All the values in the table below come from calculations, not measurements: PBEsol in VASP 6.6.1 was used to work out the defect formation energy and gap between filled and empty levels of 9 point defects in crystals that contain oxygen.

```
crystal    crystal structure                                                                                       defect  defect formation energy (eV)  gap between filled and empty levels (eV)
HfTiO4                 I-4m2                 Hf-on-Ti antisite, −1.6% biaxial strain in the (001) plane, cell of 30 atoms                         -1.35                                      2.69
BaTi2PbO6               Pmm2                                                             H interstitial, cell of 31 atoms                          0.73                                      0.00
SnSO                   P2_13                                                                  S vacancy, cell of 23 atoms                          1.15                                      0.19
ZrSeO                 P4/nmm                                                                 Se vacancy, cell of 23 atoms                          2.74                                      0.00
ScInCu2O4              P-3m1                  Cu-on-In antisite, −1% biaxial strain in the (0001) plane, cell of 32 atoms                          2.76                                      0.03
ScZnAlO4                 R3m  O vacancy (next to 1 Al and 3 Zn), −3% biaxial strain in the (0001) plane, cell of 27 atoms                          3.90                                      2.70
Mg5Cd2O7                C2/m                                                    O vacancy (site 4 of 4), cell of 41 atoms                          4.17                                      2.02
Cd2SnO4                 Pbam                                                          Cd-on-Sn antisite, cell of 28 atoms                          5.09                                      0.00
Sr2TaInO6               C2/m                                                                 Sr vacancy, cell of 29 atoms                          9.12                                      0.00
```

For these crystals, the defect formation energy and the gap between filled and empty levels do not appear to be related in any clear way. Of the crystals in the table, the Sr vacancy in Sr2TaInO6 has the highest defect formation energy, at 9.12 eV, and the Hf-on-Ti antisite in HfTiO4 has the lowest, at -1.35 eV. All defects here are neutral. Their energies refer to atoms exchanged with the pure elements.